The Poisson's ratio, longitudinal speed of sound, shear modulus and formation energy of 12 crystals that contain germanium were computed with VASP, using PBEsol, and are shown in the following table.

```
crystal           Poisson's ratio  longitudinal speed of sound (km/s)  shear modulus (GPa)  formation energy (eV/atom)
HfSi2GeO8 (C222)            0.345                                7.27                   72                       −2.60
Si2GePbO8 (C2/m)            0.274                                7.70                  123                       −1.95
Cd2GeO4 (I-42d)             0.390                                4.15                   19                       −1.40
HfSi3Ge2N8 (C2)             0.286                                7.38                   93                       −0.83
Sc2GeTe4 (I-4m2)            0.253                                4.05                   31                       −0.81
Co4Si3Ge (R3)               0.281                                7.14                  116                       −0.61
LiGeBSe4 (I-4)              0.288                                3.65                   17                       −0.43
AlCo2Ge2 (P-3m1)            0.298                                5.91                   73                       −0.37
GeS2 (I-42d)                0.230                                3.54                   14                       −0.34
Ge4Se3S (P4/mmm)            0.203                                4.94                   50                       −0.24
Ge3SnTe4 (R-3m)             0.204                                4.03                   39                       −0.13
Si2Ge (P3m1)                0.219                                6.93                   59                        0.01
```

If one sorts the crystals by Poisson's ratio, the formation energy mostly moves the other way: a higher Poisson's ratio tends to come with a lower formation energy. Compare AlCo2Ge2 with Si2GePbO8. The Poisson's ratio of AlCo2Ge2 is higher (0.298 against 0.274), while its formation energy is higher (−0.37 eV/atom against −1.95 eV/atom), contrary to the tendency. If we separate the 3 crystals that contain oxygen from the rest, their mean formation energy is −1.98 eV/atom, against −0.42 eV/atom for the rest. The formation energy ranges from −2.60 eV/atom for HfSi2GeO8 to 0.01 eV/atom for Si2Ge.